## Outward shift of the neighbours, maximum atomic spin moment and maximum shift of a host atom across a set of point defects in crystals that contain gallium

Here we look at 9 point defects in crystals that contain gallium. For each one, the outward shift of the neighbours, maximum atomic spin moment and maximum shift of a host atom were computed with PBEsol, using the unnamed code, and the results are collected in the table.

```
crystal     crystal structure                                            defect  mean outward shift of neighbours (Å)  max. spin moment of an atom (μB)  max. shift of a host atom (Å)
Mn2GaCo4Si               R-3m               Mn-on-Si antisite, cell of 32 atoms                                 0.019                              2.71                            0.0
InGaZnO4                 Imma               Zn-on-In antisite, cell of 28 atoms                                -0.073                              0.12                            0.1
GaCuW2O8                   P2  Cu-on-W antisite (6-fold site), cell of 24 atoms                                 0.080                              0.71                            0.2
MgGa2GeN4                 I-4                      Mg vacancy, cell of 31 atoms                                 0.154                              0.35                            0.2
GaMo4S8                 F-43m               Ga-on-Mo antisite, cell of 26 atoms                                 0.027                              0.00                            0.2
Al2GaN3                  P3m1        Al vacancy (site 1 of 4), cell of 47 atoms                                 0.215                              0.48                            0.2
NbGa2SbO8                  Cm        Ga vacancy (site 2 of 2), cell of 35 atoms                                 0.128                              0.82                            0.3
Al2Ga2SnO8               C2/m                      Ga vacancy, cell of 38 atoms                                 0.174                              0.61                            0.3
AlGa3O6                    Cm        Ga vacancy (site 1 of 3), cell of 29 atoms                                 0.168                              0.41                            0.3
```

- For outward shift of the neighbours, the table runs from -0.073 Å for the Zn-on-In antisite in InGaZnO4 up to 0.215 Å for the Al vacancy in Al2GaN3.
- There is a tendency here, though not a strict law. A larger outward shift of the neighbours generally goes with a larger maximum shift of a host atom.
- Not every pair follows this rule. The Al vacancy in Al2GaN3 has a larger outward shift of the neighbours than the Ga vacancy in NbGa2SbO8 (0.215 Å against 0.128 Å), yet its maximum shift of a host atom is smaller: 0.2 Å against 0.3 Å.